Point defects in crystals that contain chlorine: calculated maximum gap near the Fermi level and maximum atomic spin moment

The table below lists maximum gap near the Fermi level and maximum atomic spin moment for 10 point defects in crystals that contain chlorine. All values were calculated with r2SCAN in the unnamed code. The crystal structures were relaxed beforehand with PBEsol.

| crystal | crystal structure | defect | max. gap near the Fermi level (eV) | max. spin moment of an atom (μB) |
|---|---|---|---|---|
| K3I2Cl | C2/m | I vacancy, +2.4% biaxial strain in the (11-20) plane, cell of 23 atoms | 3.3 | 0.02 |
| KClO3 | P2_1/m | K vacancy, cell of 39 atoms | 5.8 | 0.05 |
| Na6MnCl8 | Fm-3m | Cl vacancy (5-fold site), cell of 29 atoms | 1.9 | 4.44 |
| Cs3Rb3IBr2Cl3 | Cmm2 | Cs vacancy (next to 2 Br, 4 Cl, 4 Cs, 2 I and 2 Rb), cell of 35 atoms | 5.0 | 0.18 |
| LuYCl6 | – | Te-doped, sheet, cell of 32 atoms | 2.6 | 0.52 |
| Cs2AlAgCl6 | Fm-3m | Ag vacancy, cell of 39 atoms | 3.3 | 0.15 |
| MnH4Cl2O2 | C2/m | Cr-doped, cell of 36 atoms | 1.7 | 4.13 |
| Sr2CrClO4 | Pbcm | Se-doped, cell of 32 atoms | 0.2 | 0.64 |
| Cd2H2BrClO2 | P3m1 | 11.1% S | 1.8 | 0.45 |
| K4Br3Cl | Im-3m | O-doped, cell of 32 atoms | 2.4 | 0.96 |

Among these crystals, the Cl vacancy in Na6MnCl8 has the largest maximum atomic spin moment (4.44 μB) and the I vacancy in K3I2Cl the smallest (0.02 μB). As a general tendency, the maximum gap near the Fermi level is smaller in crystals whose maximum atomic spin moment is larger. The trend does not hold for the Cl vacancy in Na6MnCl8 and Se-doped Sr2CrClO4. Although the Cl vacancy in Na6MnCl8 has the larger maximum atomic spin moment (4.44 μB versus 0.64 μB), its maximum gap near the Fermi level of 1.9 eV is larger than the 0.2 eV of Se-doped Sr2CrClO4.